### Table of density, band gap and volume per atom for crystals that contain bromine

Each of the 9 crystals that contain bromine in the table has its density, band gap and volume per atom from a calculation with PBE+D4, run in VASP.

```
crystal   structure  density (g/cm³)  band gap (eV)  volume per atom (Å³)
Cu6Br3N       Fm-3m              6.3           0.30                  16.9
Cu2SbBr        P3m1              5.8           0.00                  23.4
CaCdBr4        P2/m              4.3           2.99                  30.5
NaBr      rock salt              3.3           4.20                  26.2
AuBr       P4_2/ncm              8.4           1.51                  27.3
MgBr2     CdI2 type              3.8           4.38                  26.7
Ag3Br2Cl      P-3m1              6.3           0.71                  22.7
Cd2BrCl3       P3m1              4.4           2.86                  26.1
Ag6Br3N       Fm-3m              6.8           0.00                  21.8
```

The volume per atom ranges from 16.9 Å³ for Cu6Br3N to 30.5 Å³ for CaCdBr4. As a rule, though not without exceptions, a larger band gap goes with a larger volume per atom in this table. Compare NaBr with AuBr: a larger band gap for NaBr (4.20 eV against 1.51 eV) comes with a smaller volume per atom (26.2 Å³ against 27.3 Å³). The trend also fails for MgBr2 relative to CaCdBr4. Although its band gap is larger (4.38 eV versus 2.99 eV), MgBr2 has a volume per atom of 26.7 Å³, which is smaller than the 30.5 Å³ of CaCdBr4.